Here we look at 16 arsenic-doped crystals that contain selenium. Their change in volume per atom and distance to the site's neighbours were calculated with r2SCAN in the unnamed code and are given in the table.

| crystal | crystal structure | defect | change in volume (%) | mean distance to neighbours (Å) |
|---|---|---|---|---|
| Cu3PSe4 | I-42m | As-doped, cell of 32 atoms | 1.222 | 2.4212 |
| In5AgSe4S4 | P-42m | As-doped, cell of 28 atoms | −0.626 | 2.5716 |
| Zn3Ga2Se6 | R3 | As-doped, cell of 33 atoms | −0.376 | 2.4118 |
| PdSe2 | Pa-3 | As-doped, cell of 24 atoms | −0.580 | 2.5122 |
| CdCu2GeSe4 | I-42m | As-doped, cell of 32 atoms | −0.135 | 2.4194 |
| BaScCuSe3 | Cmcm | As-doped, cell of 36 atoms | 0.077 | 2.3590 |
| Pb3SeS2 | P-1 | As-doped, cell of 36 atoms | −0.383 | 2.9726 |
| Cd2SeS | P-4m2 | As-doped, cell of 32 atoms | 0.635 | 2.5903 |
| ZnHg3Se2S2 | Pmm2 | As-doped, cell of 32 atoms | −0.370 | 2.5040 |
| Sn3Te2Se | P-3m1 | As-doped, cell of 24 atoms | −1.357 | 2.9440 |
| CuRh2Se4 | spinel | As-doped, cell of 28 atoms | −0.622 | 2.4057 |
| Ag2HgSnSe2S2 | C2 | As-doped, cell of 32 atoms | 0.425 | 2.5514 |
| Cd5SeS4 | R3m | As-doped, cell of 30 atoms | 0.663 | 2.5856 |
| InAgSe2 | I-42d | As-doped, cell of 40 atoms | −0.217 | 2.5796 |
| IrSnSe | P2_1/c | As-doped, cell of 36 atoms | −0.702 | 2.5668 |
| PbSe2 | I4/mcm | As-doped, cell of 24 atoms | −0.176 | 2.3869 |

The largest change in volume per atom belongs to As-doped Cu3PSe4 (1.222 %). The smallest change in volume per atom belongs to As-doped Sn3Te2Se (−1.357 %). Sorting by change in volume per atom leaves the distance to the site's neighbours without a clear pattern. Among the crystals that contain cadmium, 3 in all, the mean change in volume per atom is 0.388 %, while the remaining crystals average −0.283 %.